### Crystals of space group Cm that contain nitrogen: band gaps

Using r2SCAN in GPAW 26.7.0, we calculated the band gaps of 8 crystals of space group Cm that contain nitrogen, and the results are listed below. Structure relaxation was done separately, with PBEsol, ahead of the calculations reported here. The column for mean atomic mass is taken from the formula of each crystal, not from the calculations. Keep in mind that a calculation like this cannot show whether each crystal can be made. Some are known only on paper.

| crystal | band gap (eV) | mean atomic mass (u) |
|---|---|---|
| AlBN2 | 5.572 | 16.45 |
| Al2GaN3 | 3.949 | 27.62 |
| Al5Ga3N8 | 3.914 | 28.51 |
| ScGaN2 | 2.304 | 35.67 |
| Al2Ga9InN12 | 2.572 | 40.18 |
| YSc3InN5 | 1.136 | 40.86 |
| AlGa3In2N6 | 1.568 | 45.82 |
| GaInN2 | 0.842 | 53.14 |

The table spans band gap values from 0.842 eV for GaInN2 up to 5.572 eV for AlBN2. On the whole, mean atomic mass and band gap pull in opposite directions here: where the mean atomic mass is higher, the band gap is usually smaller. Counterexample: Al2Ga9InN12, mean atomic mass 40.18 u, band gap 2.572 eV, against ScGaN2, mean atomic mass 35.67 u, band gap 2.304 eV. The mean atomic mass is higher for Al2Ga9InN12, the band gap larger. Of the crystals listed, 4 contain indium. Their mean band gap is 1.530 eV, while the others have a mean of 3.935 eV.